# Table of computed surface energy and band gap for films that contain sulfur

The table lists the surface energy and band gap of 11 films that contain sulfur. We calculate all values with PBEsol in Quantum ESPRESSO.

| crystal | crystal structure | film | surface energy (J/m²) | band gap (eV) |
|---|---|---|---|---|
| MgCd3Te2S2(11-20) | R3m | 10.8 Å | 0.275 | 1.28 |
| VBS4(100) | I-4 | 12.6 Å | 0.230 | 0.00 |
| Pb4Te2SeS(010) | C2/m | 4.4 Å | 0.261 | 1.33 |
| BaS2(001) | Cmcm | 15.0 Å | 0.376 | 0.79 |
| MnCoS2(10-10) | P-3m1 | 8.5 Å | 0.669 | 0.00 |
| Na2SO4(010) | Fddd | 7.3 Å | 0.446 | 4.29 |
| Al2S3(0001) | R-3c | 5.4 Å | 0.538 | 1.97 |
| Cd5Se2S3(100) | I-4m2 | 6.3 Å | 0.418 | 1.51 |
| In2CuPS2(100) | I-4m2 | 6.0 Å | 0.655 | 0.00 |
| MgCd2S3(11-20) | P3m1 | 6.1 Å | 0.522 | 2.15 |
| BaS(110) | rock salt | 13.7 Å | 0.711 | 1.79 |

We find no clear trend linking the band gap to the surface energy across these crystals. The surface energy ranges from 0.230 J/m² for VBS4(100) to 0.711 J/m² for BaS(110).